Calculations with SevenNet 0.13.0 at the SevenNet-l3i5 level have now been completed for 14 crystals that contain indium, and the table gives their elastic constant C44 and formation energy.

<table>
<tr><th>crystal</th><th>structure</th><th>C44 (GPa)</th><th>formation energy (eV/atom)</th></tr>
<tr><td>BaSrTaInO6</td><td>F-43m</td><td>21</td><td>-2.66</td></tr>
<tr><td>ScInO3</td><td>R3c</td><td>66</td><td>-2.52</td></tr>
<tr><td>HfZnIn2O6</td><td>R-3</td><td>49</td><td>-2.02</td></tr>
<tr><td>Hf3InN4</td><td>Pm-3m</td><td>77</td><td>-1.18</td></tr>
<tr><td>Ti3InN4</td><td>Pm-3m</td><td>101</td><td>-1.02</td></tr>
<tr><td>InSe</td><td>rock salt</td><td>13</td><td>-0.43</td></tr>
<tr><td>YGaIn2N4</td><td>I-4</td><td>61</td><td>-0.41</td></tr>
<tr><td>CuInS2</td><td>P6_3/mmc</td><td>4</td><td>-0.39</td></tr>
<tr><td>In3SbP2</td><td>I-4m2</td><td>28</td><td>-0.17</td></tr>
<tr><td>AlGaIn2Sb4</td><td>R3m</td><td>12</td><td>-0.12</td></tr>
<tr><td>InSb</td><td>zinc blende</td><td>15</td><td>-0.11</td></tr>
<tr><td>InNi3</td><td>I4/mmm</td><td>79</td><td>-0.08</td></tr>
<tr><td>InCoAu2</td><td>P3m1</td><td>16</td><td>0.26</td></tr>
<tr><td>InN</td><td>rock salt</td><td>92</td><td>0.26</td></tr>
</table>

Here, formation energy seems unrelated to elastic constant C44. Taking the 3 crystals that contain oxygen separately, their mean formation energy is -2.40 eV/atom, and that of the others -0.31 eV/atom.